**Band gap, formation energy and density results for crystals of 5 elements**

This record gives calculated band gap, formation energy and density for 9 crystals of 5 elements. The calculations were run in GPAW 26.7.0 with PBEsol. Measured band gaps were usually larger than those obtained with PBEsol.

\begin{tabular}{lrrrr}
\hline
crystal & structure & band gap (eV) & formation energy (eV/atom) & density (g/cm³) \\
\hline
LaYTaNbO8 & C2 & 3.680 & -3.26 & 6.82 \\
BaSrZrHfO6 & Cm & 3.646 & -3.39 & 6.96 \\
NaSrLiGeS4 & I-4 & 2.316 & -1.24 & 3.04 \\
TiNbAl3IrRu4 & Amm2 & 0.000 & -0.68 & 9.71 \\
GaAg2BTe2Se2 & C2 & 0.763 & -0.12 & 6.15 \\
KNaTaNbO6 & R3m & 2.159 & -2.64 & 5.73 \\
CoNiPd2Si2Ge2 & Pm & 0.000 & -0.46 & 8.00 \\
BaSrZrHfO6 & F-43m & 3.376 & -3.37 & 6.87 \\
Sn2Pb4TeSe2S3 & Cm & 0.248 & -0.47 & 7.37 \\
\hline
\end{tabular}

- The upper end of the formation energy range was -0.12 eV/atom, for GaAg2BTe2Se2. The lower end was -3.39 eV/atom, for BaSrZrHfO6 (Cm).
- As a rule, where the band gap was larger, the formation energy was lower.
- The trend did not hold for GaAg2BTe2Se2 compared with TiNbAl3IrRu4. Although GaAg2BTe2Se2 had the larger band gap (0.763 eV versus 0.000 eV), its formation energy (-0.12 eV/atom) was higher than that of TiNbAl3IrRu4 (-0.68 eV/atom).
- A mean formation energy of -3.17 eV/atom was found for the 4 crystals that contain oxygen, compared with -0.59 eV/atom for the remainder.